Results for crystals of space group I-42m that contain tellurium: density, lattice parameter a and band gap

This table gives the density, lattice parameter a and band gap of 17 crystals of space group I-42m that contain tellurium. All values were calculated with PBEsol using the unnamed code.

| crystal | density (g/cm³) | a (Å) | band gap (eV) |
|---|---|---|---|
| Th4As3PTe4 | 8.96 | 5.993 | 0.000 |
| Th4AsP3Te4 | 8.68 | 5.960 | 0.000 |
| Tl2HgSiTe4 | 7.87 | 8.326 | 0.160 |
| CdAu2SiTe4 | 7.19 | 6.282 | 0.000 |
| In2HgTe4 | 6.52 | 6.180 | 0.395 |
| Ga2HgTe4 | 6.51 | 5.938 | 0.343 |
| Cu3SbTe4 | 6.29 | 6.027 | 0.000 |
| CdAg2SnTe4 | 6.05 | 6.407 | 0.000 |
| Li2HgPbTe4 | 5.94 | 6.445 | 0.000 |
| CdCu2SiTe4 | 5.92 | 6.090 | 0.387 |
| Zn2GaCuTe4 | 5.89 | 6.025 | 0.699 |
| Zn2AlAgTe4 | 5.58 | 6.166 | 1.071 |
| MgAg2GeTe4 | 5.49 | 6.330 | 0.000 |
| LiGa2CuTe4 | 5.40 | 6.020 | 0.192 |
| Li2HgSiTe4 | 5.27 | 6.164 | 0.853 |
| K2AlInTe4 | 4.70 | 8.526 | 1.234 |
| Ca2GaAgTe4 | 4.43 | 6.510 | 1.196 |

In general, the density is lower where the band gap is larger, though not in every case. The tendency does not hold for In2HgTe4 and MgAg2GeTe4. The band gap of In2HgTe4 is larger (0.395 eV, against 0.000 eV for MgAg2GeTe4). Its density is higher (6.52 g/cm³, against 5.49 g/cm³). Another exception concerns Tl2HgSiTe4 and Cu3SbTe4. Although the band gap of Tl2HgSiTe4 is larger (0.160 eV compared with 0.000 eV), its density (7.87 g/cm³) is higher than that of Cu3SbTe4 (6.29 g/cm³).

Band gaps calculated with PBEsol are usually smaller than measured ones.